The table that follows gathers 13 films with (001) faces that contain oxygen together with their density of states near the Fermi level and maximum atomic spin moment. The values are not measured but calculated, with PBE as implemented in VASP 6.6.1.

```
crystal        crystal structure                    film  DOS within 0.2 eV of the Fermi level (states/eV per atom)  max. spin moment of an atom (μB)
NdO(001)               rock salt                   5.0 Å                                                      1.566                               3.3
MnO2(001)                 rutile                   4.3 Å                                                      0.749                               3.0
Ba2RuO4(001)              I4/mmm                   6.8 Å                                                      0.512                               1.3
Nb2V3O10(001)                  –  7 Å, Nb at the surface                                                      0.494                               1.2
SrRuO3(001)                 Pnma                   5.6 Å                                                      0.470                               1.3
Sr2CrO4(001)              I4/mmm                   6.4 Å                                                      0.464                               1.8
LiFeO2(001)             I4_1/amd                   6.3 Å                                                      0.391                               3.6
Ti2V3O10(001)                  –  7 Å, Ti at the surface                                                      0.381                               1.2
Sr2VO4(001)               I4/mmm                  19.1 Å                                                      0.361                               0.8
VO2(001)                P4_2/mnm                   4.3 Å                                                      0.353                               0.8
VMnO4(001)                P2_1/c                   9.8 Å                                                      0.295                               3.5
ZnNiO2(001)                    –  8 Å, Zn at the surface                                                      0.137                               1.5
MgNiO2(001)                    –  8 Å, Mg at the surface                                                      0.130                               1.5
```

I have looked for a pattern linking density of states near the Fermi level and maximum atomic spin moment in these data and found none that is clear.